### Mean nearest-neighbour distance and net spin moment per atom for a set of crystals that contain oxygen

The values below are calculated, not measured. They give the mean nearest-neighbour distance and net spin moment per atom of 9 crystals that contain oxygen, from revTPSS runs in VASP 6.6.1.

```
crystal      structure  mean nearest-neighbour distance (Å)  net moment per atom (μB)
NdO          rock salt                                2.492                      1.75
FeHO2             C2/c                                1.533                      0.00
FeNi2O4         spinel                                1.925                      0.29
NiO               R-3m                                2.080                      0.00
BaCaRu2O6         Amm2                                2.109                      0.39
TbO          rock salt                                2.408                      2.87
NaCrO2            C2/m                                2.100                      0.00
NdO        zinc blende                                2.375                      1.99
TiV2WO8             Pm                                1.923                      0.26
```

As a rule, the net spin moment per atom is larger where the mean nearest-neighbour distance is larger. The rule does not always hold. Compare NiO and TiV2WO8: mean nearest-neighbour distance 2.080 Å and 1.923 Å, net spin moment per atom 0.00 μB and 0.26 μB. Here the crystal with the larger mean nearest-neighbour distance has the smaller net spin moment per atom, against the trend.